**Point defects in crystals that contain carbon: maximum shift of a host atom and defect formation energy**

Each row is one of 13 point defects in crystals that contain carbon. The columns give maximum shift of a host atom and defect formation energy. Every value was calculated with PBEsol, using VASP.

```json
[
  {"crystal": "Ti3CN2", "crystal structure": "P-3m1", "defect": "B interstitial, cell of 25 atoms", "max. shift of a host atom (Å)": 0.45, "defect formation energy (eV)": 2.9},
  {"crystal": "HfC", "crystal structure": "zinc blende", "defect": "Hf interstitial, cell of 33 atoms", "max. shift of a host atom (Å)": 0.27, "defect formation energy (eV)": 2.5},
  {"crystal": "Zr2Hf2MoC5", "crystal structure": "R-3m", "defect": "C vacancy (next to 3 Hf and 3 Mo), cell of 29 atoms", "max. shift of a host atom (Å)": 0.27, "defect formation energy (eV)": -0.4},
  {"crystal": "ZrSiC2", "crystal structure": "P3m1", "defect": "Zr vacancy (site 1 of 3), cell of 35 atoms", "max. shift of a host atom (Å)": 0.26, "defect formation energy (eV)": 7.1},
  {"crystal": "Si4SnC5", "crystal structure": "P3m1", "defect": "C-on-Si antisite (site 2 of 4), cell of 40 atoms", "max. shift of a host atom (Å)": 0.23, "defect formation energy (eV)": 4.5},
  {"crystal": "NbSi3C4", "crystal structure": "R3m", "defect": "Si vacancy (site 1 of 3), cell of 31 atoms", "max. shift of a host atom (Å)": 0.21, "defect formation energy (eV)": 5.9},
  {"crystal": "VAlC2", "crystal structure": "R3m", "defect": "Al interstitial, cell of 29 atoms", "max. shift of a host atom (Å)": 0.21, "defect formation energy (eV)": 0.3},
  {"crystal": "Ta3CN2", "crystal structure": "Pmm2", "defect": "Ta vacancy (site 3 of 4), cell of 23 atoms", "max. shift of a host atom (Å)": 0.20, "defect formation energy (eV)": 6.6},
  {"crystal": "HfTa4C5", "crystal structure": "C2/m", "defect": "N interstitial, cell of 31 atoms", "max. shift of a host atom (Å)": 0.19, "defect formation energy (eV)": 3.6},
  {"crystal": "ZrHfCN", "crystal structure": "R3m", "defect": "Hf vacancy, cell of 27 atoms", "max. shift of a host atom (Å)": 0.15, "defect formation energy (eV)": 6.1},
  {"crystal": "Ta2VC3", "crystal structure": "P-3m1", "defect": "V-on-Ta antisite, cell of 24 atoms", "max. shift of a host atom (Å)": 0.12, "defect formation energy (eV)": 0.4},
  {"crystal": "Zr3TaC4", "crystal structure": "R-3m", "defect": "Zr-on-Ta antisite, cell of 32 atoms", "max. shift of a host atom (Å)": 0.05, "defect formation energy (eV)": -0.5},
  {"crystal": "Ti2CN", "crystal structure": "Pmmn", "defect": "C-on-N antisite, cell of 32 atoms", "max. shift of a host atom (Å)": 0.02, "defect formation energy (eV)": 2.1}
]
```

Knowing the maximum shift of a host atom of a crystal here says little about its defect formation energy.